MACE calculations with MACE-MPA-0 give the Poisson's ratio, Debye temperature, minimum optical phonon frequency and volume per atom listed here for 9 crystals of three elements.

| crystal | structure | Poisson's ratio | elastic Debye temperature (K) | min. optical phonon at Γ (cm⁻¹) | volume per atom (Å³) |
|---|---|---|---|---|---|
| Cs6I4O | R-3c | 0.272 | 102 | 16 | 51.5 |
| TaWSb2 | P-6m2 | 0.349 | 256 | 95 | 20.3 |
| Mg4Se3S5 | P1 | 0.341 | 276 | 34 | 22.4 |
| TiTaAl2 | P4/mmm | 0.312 | 396 | 112 | 16.4 |
| BaRuO3 | cubic perovskite | 0.329 | 412 | 124 | 13.4 |
| Ti7TaC4 | R3m | 0.326 | 449 | 144 | 13.3 |
| ZrNi6Si6 | P6/mmm | 0.254 | 589 | −51 | 12.2 |
| Ta3Nb2C5 | C2/m | 0.265 | 617 | 97 | 11.3 |
| MnMoN2 | P-6m2 | 0.238 | 721 | 184 | 9.2 |

Of all crystals here, MnMoN2 has the highest Debye temperature and Cs6I4O the lowest. A lower Debye temperature is mostly found in crystals whose volume per atom is larger. An exception: Mg4Se3S5 has a larger volume per atom than TaWSb2 (22.4 Å³ against 20.3 Å³), while its Debye temperature is higher (276 K against 256 K). The table lists imaginary phonon frequencies as negative numbers. Any negative value shows that this form of the structure is not stable.